### Calculated effective hole mass and minimum direct gap of crystals of space group R3m

For 6 crystals of space group R3m, the table gives the effective hole mass and minimum direct gap as we calculate them with WC, using GPAW. We relax the crystal structures with r2SCAN before these calculations. The column of mean atomic masses needs no calculation, since the formula fixes it.

| crystal | hole mass (mₑ) | minimum direct gap (eV) | mean atomic mass (u) |
|---|---|---|---|
| Na2Ti3Cl8 | 5.1 | 0.4 | 36.4 |
| Na2Hf3Cl8 | 1.8 | 0.4 | 66.5 |
| KBrO3 | 1.6 | 3.6 | 33.4 |
| Cs2HfI3Br3 | 0.8 | 2.4 | 118.3 |
| Cs2TiI3Br3 | 0.7 | 1.0 | 103.8 |
| GeSnTeSe | 0.2 | 0.4 | 99.5 |

Averaged over the 3 crystals that contain bromine, the minimum direct gap is 2.3 eV, against 0.4 eV for the remaining crystals. For these crystals, the effective hole mass tells us little about the minimum direct gap: the two show no clear relation. The results say nothing about whether all of these crystals can be made. Some of them exist only on paper.